Calculations with PET-OMAD-S, carried out in UPET, provide the bulk modulus and Debye temperature of the 12 crystals that contain platinum listed below.

| crystal | bulk modulus (GPa) | elastic Debye temperature (K) |
|---|---|---|
| BaZnGaPt (R3m) | 55.63 | 183.66 |
| PtPbTeSe (R3m) | 62.23 | 134.37 |
| Au3PtSn4 (P2/m) | 95.98 | 184.65 |
| LuYPt2Sb2 (P-4m2) | 103.45 | 257.80 |
| PtBi (NiAs type) | 110.27 | 172.05 |
| AlInPt (half-Heusler) | 112.91 | 212.63 |
| Pt4As7N (R3) | 142.69 | 330.58 |
| Ti2NiPtGe2 (P-4m2) | 152.39 | 387.54 |
| GaPt (P2_13) | 180.93 | 259.56 |
| Pt8SiGe3 (P4/mmm) | 196.08 | 250.54 |
| AgPtMo2 (Pmm2) | 242.35 | 365.60 |
| PtRu2 (CdI2 type) | 295.97 | 432.48 |

- The data indicate that bulk modulus and Debye temperature tend to increase together. A higher bulk modulus is mostly accompanied by a higher Debye temperature.
- This does not hold for Pt8SiGe3 and Pt4As7N. The bulk modulus is 196.08 GPa for Pt8SiGe3 and 142.69 GPa for Pt4As7N, whereas the Debye temperature is 250.54 K for Pt8SiGe3 and 330.58 K for Pt4As7N, so that the Debye temperature of Pt8SiGe3 is lower.
- The bulk modulus ranges from 55.63 GPa for BaZnGaPt to 295.97 GPa for PtRu2.